Table of outward shift of the neighbours, density of states near the Fermi level and maximum shift of a host atom: point defects in crystals that contain aluminium

Each row below is one of 11 point defects in crystals that contain aluminium, with its outward shift of the neighbours, density of states near the Fermi level and maximum shift of a host atom as calculated by the unnamed code using r2SCAN.

| crystal | crystal structure | defect | mean outward shift of neighbours (Å) | DOS within 0.4 eV of the Fermi level (states/eV per atom) | max. shift of a host atom (Å) |
|---|---|---|---|---|---|
| AlCu | C2/m | Cu-on-Al antisite (next to 5 Al and 6 Cu), cell of 30 atoms | -0.029 | 0.20 | 0.13 |
| AlGaPN | R3m | N-on-P antisite, cell of 52 atoms | -0.247 | 0.09 | 0.29 |
| Al7AgPt5Ru2 | R3m | Pt vacancy (site 5 of 5), cell of 44 atoms | 0.038 | 0.45 | 1.71 |
| MgAl2Cu | Cmcm | Al vacancy, cell of 31 atoms | -0.028 | 0.29 | 0.17 |
| ThLuAl6 | P-6m2 | Al vacancy (12-fold site), cell of 23 atoms | -0.004 | 0.34 | 0.05 |
| AlW2N | P6_3/mmc | Al vacancy, cell of 31 atoms | 0.000 | 0.48 | 0.03 |
| AlRu | CsCl type | Ru vacancy, cell of 31 atoms | 0.020 | 0.64 | 0.02 |
| La2Al2I | P6_3/mmc | La vacancy, cell of 39 atoms | 0.015 | 0.45 | 0.04 |
| Al4CoIr2 | R-3m | Ir-on-Al antisite (13-fold site), cell of 28 atoms | 0.011 | 0.54 | 0.10 |
| TiTaAl2 | P4/mmm | Al vacancy, cell of 31 atoms | -0.018 | 0.60 | 0.05 |
| Ca2Al7Cu | P4mm | Ca vacancy (next to 16 Al), cell of 39 atoms | -0.030 | 0.28 | 0.10 |

At the upper end of the outward shift of the neighbours range is the Pt vacancy in Al7AgPt5Ru2, with 0.038 Å. At the lower end is the N-on-P antisite in AlGaPN, with -0.247 Å. On the whole, outward shift of the neighbours and density of states near the Fermi level rise together here: a larger outward shift of the neighbours usually comes with a higher density of states near the Fermi level. An example that goes the other way: the outward shift of the neighbours of the Pt vacancy in Al7AgPt5Ru2 (0.038 Å) is larger than that of the Al vacancy in TiTaAl2 (-0.018 Å), and still the Pt vacancy in Al7AgPt5Ru2 has a lower density of states near the Fermi level, 0.45 states/eV per atom compared with 0.60 states/eV per atom.